### Crystals of 5 elements: minimum direct gap and density

For 10 crystals of 5 elements, the table gives the minimum direct gap and density as calculated with optB88-vdW in SIESTA. Unlike the other columns, the mean atomic mass is fixed by the chemical formula.

| crystal | structure | minimum direct gap (eV) | density (g/cm³) | mean atomic mass (u) |
|---|---|---|---|---|
| Na2HgSnSe3S | Cm | 0.51 | 4.697 | 79.28 |
| Li2HgSnSe3S | Cm | 0.84 | 4.777 | 75.27 |
| LiTaNbAgO6 | C2 | 2.56 | 6.080 | 48.47 |
| Ba2Sc4ZrHfO12 | Pm | 3.53 | 5.919 | 45.81 |
| KLiTaNbO6 | C2 | 3.69 | 4.995 | 41.59 |
| KSrZrNbO6 | F-43m | 2.24 | 4.914 | 40.68 |
| NaLiTaNbO6 | C2 | 3.85 | 5.070 | 39.98 |
| SrLiZrNbO6 | F-43m | 2.28 | 4.616 | 37.47 |
| H3Se2C4NO | P-1 | 0.58 | 2.823 | 21.73 |
| H3C4S2NO | P-1 | 0.95 | 1.858 | 13.20 |

A higher density generally goes with a larger minimum direct gap. An exception: Na2HgSnSe3S, with a higher density than H3C4S2NO (4.697 g/cm³ against 1.858 g/cm³), has a minimum direct gap of 0.51 eV, which is smaller than the 0.95 eV of H3C4S2NO. Averaged over the 3 crystals that contain tantalum, the density is 5.382 g/cm³. Averaged over the others, it is 4.229 g/cm³.